Crystals of space group Immm that contain sulfur, calculated lattice parameter b and mean nearest-neighbour distance

Listed are 9 crystals of space group Immm that contain sulfur with their lattice parameter b and mean nearest-neighbour distance, all computed at the PET-OMAD-S level in UPET.

| crystal | b (Å) | mean nearest-neighbour distance (Å) |
|---|---|---|
| NbPS | 4.68 | 2.4516 |
| Sc2TeS2 | 5.06 | 2.6095 |
| MgCd2S3 | 5.33 | 2.6415 |
| Cd3Se2S | 5.56 | 2.7454 |
| MgSn2S3 | 5.63 | 2.6951 |
| Sn3SeS2 | 5.81 | 2.8723 |
| SnPb2S3 | 5.85 | 2.8973 |
| Pb3Se2S | 6.04 | 2.9884 |
| K2PdS2 | 7.01 | 2.7012 |

Of these crystals, K2PdS2 has the largest lattice parameter b, at 7.01 Å, and NbPS the smallest lattice parameter b, at 4.68 Å. Where the mean nearest-neighbour distance is larger, the lattice parameter b is mostly larger as well. Sn3SeS2 and K2PdS2 run against the tendency. Sn3SeS2 has the larger mean nearest-neighbour distance, 2.8723 Å against 2.7012 Å, yet the smaller lattice parameter b, 5.81 Å against 7.01 Å. With almost equal mean nearest-neighbour distance, 2.6951 Å for MgSn2S3 and 2.7012 Å for K2PdS2, the two differ clearly in lattice parameter b: 5.63 Å against 7.01 Å.